Here is a table of 11 point defects in crystals that contain silicon with their distance to the site's neighbours and change in volume per atom, all calculated with MACE-MPA-0 in MACE 0.3.16.

| crystal | crystal structure | defect | mean distance to neighbours (Å) | change in volume (%) |
|---|---|---|---|---|
| ZrSiC2 | P3m1 | Ga-doped, cell of 32 atoms | 2.1483 | 1.3 |
| TiSi2O6 | C222 | Sb-doped, cell of 36 atoms | 1.9391 | 0.8 |
| TaSiC2 | R3m | P-doped, cell of 28 atoms | 1.8510 | -0.7 |
| Si5Ge | Pm | 2.5% Ga | 2.4074 | 0.4 |
| Si9Sn | R3m | Sb-doped, cell of 40 atoms | 2.6039 | -0.2 |
| ZrTiCoSi2 | I-4m2 | Nb-doped, cell of 25 atoms | 3.0653 | -1.1 |
| Si5GeN8 | I-4 | 20% Al | 1.8667 | 2.6 |
| SiC | R3m | 14.3% N | 1.9573 | -0.7 |
| Cu2HgSiTe4 | I-42m | Ag-doped, cell of 32 atoms | 2.7693 | 1.5 |
| SiGe | R3m | B-doped, +2.4% biaxial strain in the (0001) plane, cell of 32 atoms | 2.1646 | -1.2 |
| Si3Ge3N8 | Pm | 8.33% Al | 1.8355 | 0.0 |

I could not see any consistent connection between the distances to the site's neighbours and the changes in volume per atom in this set. The distance to the site's neighbours is almost identical for P-doped TaSiC2 (1.8510 Å) and Si5GeN8 with 20% Al (1.8667 Å), while the change in volume per atom is quite different: -0.7 % against 2.6 %.